Below are the c-axis lattice thermal conductivity at 300 K and maximum zone-centre phonon frequency without LO shift of 15 crystals of three elements. They were calculated with VASP 6.6.1, using PBEsol.

| crystal | c-axis lattice thermal conductivity at 300 K (W/(m K)) | max. phonon at Γ, no LO shift (cm⁻¹) |
|---|---|---|
| YCuO2 (P6_3/mmc) | 20 | 730.0 |
| B2SbAs (R3m) | 192 | 674.1 |
| YScN2 (P-4m2) | 34 | 577.7 |
| LuYO3 (P3m1) | 5 | 524.0 |
| Al3AsP2 (P-4m2) | 26 | 461.0 |
| AlIn3P4 (P3m1) | 25 | 422.9 |
| GaAl3As4 (I-42m) | 38 | 371.3 |
| Ga3AsP2 (P3m1) | 32 | 365.8 |
| K4ZnAs2 (R-3m) | 1 | 324.0 |
| MgHgSe2 (P3m1) | 1 | 269.9 |
| ZnSnAs2 (P-4m2) | 17 | 237.1 |
| Ba3SeS2 (P-3m1) | 4 | 226.9 |
| ZnCd2Se3 (I-4m2) | 5 | 205.1 |
| CsYSe2 (R-3m) | 2 | 203.1 |
| K6SeS2 (I4/mmm) | 2 | 203.1 |

A higher maximum zone-centre phonon frequency without LO shift generally went together with a higher c-axis lattice thermal conductivity at 300 K. One exception was YCuO2: its maximum zone-centre phonon frequency without LO shift was higher than that of GaAl3As4 (730.0 cm⁻¹ against 371.3 cm⁻¹), yet its c-axis lattice thermal conductivity at 300 K was lower (20 W/(m K) against 38 W/(m K)).